**Band gap, surface energy and work function of films that contain phosphorus**

Calculations with PBE in Quantum ESPRESSO 7.5 gave the band gap, surface energy and work function of the 8 films that contain phosphorus listed here.

| crystal | crystal structure | film | band gap (eV) | surface energy (J/m²) | work function (eV) |
|---|---|---|---|---|---|
| Ga2AsP(001) | C2/m | 13.6 Å | 0.0 | 0.920 | 4.97 |
| CaAgP(10-10) | P-62m | 6.1 Å | 0.0 | 0.983 | 2.85 |
| ReP3(001) | Pnma | 12.9 Å | 0.0 | 1.911 | 4.81 |
| Ni3P2Cl2(010) | C2/m | 4.7 Å | 0.0 | 0.388 | 4.93 |
| CoPtW2P2(100) | Pmn2_1 | 5.9 Å | 0.0 | 1.776 | 4.95 |
| Al2PN(10-10) | R-3m | 4.6 Å | 0.0 | 0.496 | 4.86 |
| SrIn2SbP(11-20) | P6_3mc | 6.6 Å | 0.0 | 0.578 | 3.96 |
| NbAsP(100) | C2/m | 12.1 Å | 0.0 | 1.452 | 4.58 |

The surface energy of a crystal here gave no useful indication of its work function. ReP3(001) showed the highest surface energy in the table (1.911 J/m²), while the lowest surface energy, 0.388 J/m², was found for Ni3P2Cl2(010).